The table lists the shortest interatomic distance, c/a ratio, volume per atom and density of 13 crystals of two elements, as calculated with PBEsol in the unnamed plane-wave code.

\begin{tabular}{lrrrr}
\hline
crystal & shortest distance (Å) & c/a & volume per atom (Å³) & density (g/cm³) \\
\hline
Al3V (I4/mmm) & 2.64 & 2.206 & 14.41 & 3.80 \\
Ti3Al (P6\_3/mmc) & 2.79 & 0.810 & 16.14 & 4.39 \\
GaN (P4\_2/mnm) & 1.92 & 0.582 & 11.91 & 5.84 \\
AlAs (wurtzite) & 2.46 & 1.644 & 22.83 & 3.70 \\
TaO2 (CdI2 type) & 2.06 & 1.549 & 12.03 & 9.80 \\
Ga2Cu (P4/mmm) & 2.48 & 2.049 & 15.04 & 7.47 \\
Re2C (P6\_3/mmc) & 2.15 & 3.468 & 11.39 & 18.68 \\
BN (P4\_2/mnm) & 1.53 & 0.577 & 6.14 & 3.36 \\
RuO2 (rutile) & 1.93 & 0.692 & 10.28 & 7.17 \\
V2O3 (corundum) & 1.95 & 2.980 & 9.36 & 5.32 \\
Ta2N (P-3m1) & 2.15 & 1.573 & 12.89 & 16.14 \\
La2O3 (P-3m1) & 2.35 & 1.546 & 15.96 & 6.78 \\
CrI3 (BiI3 type) & 2.67 & 2.798 & 29.77 & 6.03 \\
\hline
\end{tabular}

Among the crystals listed, the shortest interatomic distance is largest for Ti3Al at 2.79 Å and smallest for BN at 1.53 Å. Where the volume per atom is larger, the shortest interatomic distance is usually larger too.

GaN does not follow this tendency. Compared with V2O3, it has the larger volume per atom (11.91 Å³ against 9.36 Å³), but the smaller shortest interatomic distance (1.92 Å against 1.95 Å). Crystals that contain aluminium, 3 in number, have a mean shortest interatomic distance of 2.63 Å. For the others the mean is 2.12 Å.